On the shear modulus, elastic constant C11, band gap and elastic constant C12 of crystals that contain oxygen

The following table gathers calculated shear modulus, elastic constant C11, band gap and elastic constant C12 for 6 crystals that contain oxygen. The calculations were performed in Quantum ESPRESSO 7.5 at the vdW-DF3-opt2 level.

```
crystal	shear modulus (GPa)	C11 (GPa)	band gap (eV)	C12 (GPa)
ScAlO3 (R3c)	101.81	377.2	4.732	173.49
Ca2AuBrO2 (R-3m)	22.32	99.4	2.867	49.97
ZnO (rock salt)	67.75	246.6	0.809	147.03
CuO (rock salt)	36.80	231.0	0.000	180.99
Y3MgO (Pm-3m)	49.65	132.4	0.000	42.96
La3MgO (Pm-3m)	33.64	106.5	0.000	36.34
```

The elastic constant C12 ranges from 36.34 GPa for La3MgO to 180.99 GPa for CuO. The elastic constant C11 and the elastic constant C12 broadly rise together: where the one is higher, the other is usually higher as well. Compare ScAlO3 with CuO: the elastic constant C11 is higher for ScAlO3 (377.2 GPa, against 231.0 GPa), whereas the elastic constant C12 is lower (173.49 GPa, against 180.99 GPa).